For 7 point defects in crystals that contain silicon, I calculated the substitution energy, change in volume per atom, distance to the site's neighbours and maximum gap near the Fermi level with r2SCAN+D4 as implemented in the unnamed code. The results are collected in the following table.

```
crystal      crystal structure                      defect  substitution energy (eV)  change in volume (%)  mean distance to neighbours (Å)  max. gap near the Fermi level (eV)
Mg2SiO4                  P-3m1   N-doped, cell of 42 atoms                     6.122                   0.7                             1.67                                 4.6
SiC                     P6_3mc  Al-doped, cell of 32 atoms                     1.766                   1.0                             1.97                                 2.4
ZnSiN2                  Pna2_1  In-doped, cell of 32 atoms                     3.198                   3.1                             2.21                                 3.3
InCuSiSe4                  I-4  Ga-doped, cell of 35 atoms                     0.218                   0.1                             2.41                                 1.5
SiS2                     I-42d  In-doped, cell of 48 atoms                     1.894                   1.3                             2.45                                 3.3
Ca3SiO                    Imma   P-doped, cell of 30 atoms                     6.335                   7.1                             2.59                                 0.5
CdCuAgSiTe4                I-4  Au-doped, cell of 40 atoms                     1.123                  -0.9                             2.74                                 0.6
```

The maximum gap near the Fermi level and the distance to the site's neighbours mostly move in opposite directions in this table: a larger maximum gap near the Fermi level usually goes with a smaller distance to the site's neighbours. The tendency does not hold for In-doped SiS2 and Al-doped SiC. The maximum gap near the Fermi level of In-doped SiS2 is larger (3.3 eV, against 2.4 eV for Al-doped SiC). Its distance to the site's neighbours is larger (2.45 Å, against 1.97 Å).

The defects are neutral, and their energies are for atoms exchanged with the pure elements.